# Point defects in crystals that contain oxygen: maximum atomic spin moment and maximum gap near the Fermi level

We report the maximum atomic spin moment and maximum gap near the Fermi level of 7 point defects in crystals that contain oxygen, calculated at the r2SCAN0 level with VASP 6.6.1. Geometry relaxation had been carried out with r2SCAN before these calculations.

```
crystal,crystal structure,defect,max. spin moment of an atom (μB),max. gap near the Fermi level (eV)
ZrTi3O8,P2/m,"O vacancy (site 2 of 4), cell of 47 atoms",0.7,2.856
BeO,wurtzite,6.25% P,0.4,4.275
ScAlO3,R3c,"Sn-doped, cell of 40 atoms",0.3,4.162
Cr2CoO4,spinel,"Co vacancy, cell of 27 atoms",2.8,3.317
LaY2Sc3O9,Cm,"Ca-doped, cell of 30 atoms",0.7,3.329
MnNiHO3,Cmc2_1,"Mn vacancy, cell of 23 atoms",3.1,2.600
LaGaO3,R-3c,"La vacancy, cell of 29 atoms",0.7,2.906
```

Where the maximum atomic spin moment is larger, the maximum gap near the Fermi level is usually smaller. This does not hold for the Co vacancy in Cr2CoO4 and the O vacancy in ZrTi3O8: the Co vacancy in Cr2CoO4 has the larger maximum atomic spin moment (2.8 μB against 0.7 μB), but its maximum gap near the Fermi level is larger (3.317 eV against 2.856 eV). Among all entries, the Mn vacancy in MnNiHO3 has the largest maximum atomic spin moment at 3.1 μB, while Sn-doped ScAlO3 has the smallest at 0.3 μB.